Here are 14 carbon-doped crystals that contain arsenic with their change in volume per atom, distance to the site's neighbours and substitution energy. These values come from PBEsol calculations run in the unnamed code.

| crystal | crystal structure | defect | change in volume (%) | mean distance to neighbours (Å) | substitution energy (eV) |
|---|---|---|---|---|---|
| Nb4As3P | Cm | C-doped, cell of 48 atoms | −0.996 | 2.389 | 2.8 |
| OsAs2 | Pnnm | C-doped, cell of 24 atoms | −1.636 | 2.321 | 3.9 |
| In2AsN | P3m1 | C-doped, cell of 36 atoms | −0.239 | 2.233 | 1.5 |
| In6As5P | P3m1 | C-doped, cell of 48 atoms | −2.501 | 2.229 | 3.3 |
| In6SbAs2P3 | P31m | C-doped, cell of 36 atoms | −2.947 | 2.223 | 3.1 |
| Ga3In4AsP6 | Cm | C-doped, cell of 28 atoms | −3.504 | 2.123 | 3.1 |
| MgSnAs2 | R3m | C-doped, cell of 28 atoms | −4.167 | 2.085 | 2.6 |
| Ga5As3P2 | R3m | C-doped, cell of 40 atoms | −2.432 | 2.051 | 2.8 |
| Ga2AsN | R3m | C-doped, cell of 28 atoms | −0.579 | 2.045 | 1.1 |
| Al4Ga4As3P5 | Cm | C-doped, cell of 32 atoms | −3.221 | 2.026 | 2.6 |
| Al3BAs4 | P3m1 | C-doped, cell of 32 atoms | −4.766 | 1.979 | 1.1 |
| Ge3As4 | P31c | C-doped, cell of 28 atoms | −1.872 | 1.924 | 2.2 |
| NaLiAsPN4 | I-4 | C-doped, cell of 32 atoms | 1.273 | 1.812 | 3.5 |
| Sc3B5As8 | Pm | C-doped, cell of 32 atoms | −1.586 | 1.573 | 2.0 |

Sorting by change in volume per atom doesn't put the substitution energy values in any recognisable order for this table. The 3 crystals that contain nitrogen have a mean change in volume per atom of 0.152 %, and the rest have a mean of −2.693 %.

These are neutral defects, with energies given for exchange of atoms with the pure elements.